We calculated the band gaps of 13 crystals that contain oxygen with GLLB-SC, using GPAW, and collected the results in this table. Before these calculations, all structures had been relaxed with r2SCAN. Unlike the other columns, the mean atomic mass is simply worked out from each formula.

\begin{tabular}{lrrr}
\hline
crystal & structure & band gap (eV) & mean atomic mass (u) \\
\hline
KNa2CuO2 & I4mm & 4.125 & 30.1 \\
Ta2O5 & Cmmm & 4.464 & 63.1 \\
SnO2 & Pbcn & 3.571 & 50.2 \\
HfTiO4 & Pmmm & 3.883 & 48.4 \\
Ta3NbO10 & Cm & 4.137 & 56.8 \\
TiO2 & P4\_2/nmc & 4.580 & 26.6 \\
Ba2HfTiO6 & Fm-3m & 4.692 & 59.7 \\
MgCdO2 & P4/mmm & 1.799 & 42.2 \\
NaPO3 & R-3c & 7.142 & 20.4 \\
SnSiO4 & P2\_1 & 5.863 & 35.1 \\
Sr2PbO4 & I4/mmm & 2.829 & 63.8 \\
Ba2HfO4 & I4/mmm & 6.360 & 73.9 \\
Ba2ZrO4 & I4/mmm & 5.928 & 61.4 \\
\hline
\end{tabular}

NaPO3 comes out on top for band gap with 7.142 eV, while MgCdO2 sits at the bottom with 1.799 eV. In this table, the mean atomic mass and the band gap don't seem to be related in any clear way. For the 3 crystals that contain barium, the mean band gap comes to 5.660 eV. The remaining crystals average 4.239 eV.